This table holds the calculated density of states near the Fermi level, distance to the site's neighbours and substitution energy of 7 point defects in crystals that contain platinum. The calculations were done in the unnamed code at the PBEsol level.

| crystal | crystal structure | defect | DOS within 0.4 eV of the Fermi level (states/eV per atom) | mean distance to neighbours (Å) | substitution energy (eV) |
|---|---|---|---|---|---|
| CoPtO2 | R-3m | F-doped, cell of 28 atoms | 0.38 | 2.008 | 1.186 |
| Pt | fcc | Ir-doped, cell of 27 atoms | 1.50 | 2.756 | 0.309 |
| BaPtSi3 | I4mm | Ag-doped, cell of 25 atoms | 0.32 | 2.594 | 1.987 |
| Ti3PtSi4 | Pm | Mo-doped, cell of 32 atoms | 0.61 | 2.575 | 0.972 |
| Pt3Rh | P4/mmm | Pd-doped, +2.4% biaxial strain in the (001) plane, cell of 32 atoms | 1.60 | 2.762 | 0.039 |
| ThLaPt4Si4 | Cmmm | Ga-doped, cell of 30 atoms | 0.55 | 2.582 | 0.389 |
| Al3Pt2 | P-3m1 | Pb-doped, cell of 45 atoms | 0.19 | 2.928 | 2.409 |

Pb-doped Al3Pt2 has the largest distance to the site's neighbours of all entries (2.928 Å), while F-doped CoPtO2 has the smallest (2.008 Å). If you sort the crystals by distance to the site's neighbours, the substitution energy does not rise or fall in any clear pattern. Compare Ag-doped BaPtSi3 and Mo-doped Ti3PtSi4: with a distance to the site's neighbours of 2.594 Å and 2.575 Å, they are very close, yet the substitution energy is 1.987 eV for one and 0.972 eV for the other.

These are neutral defects. Their energies are calculated for atoms exchanged with the pure elements.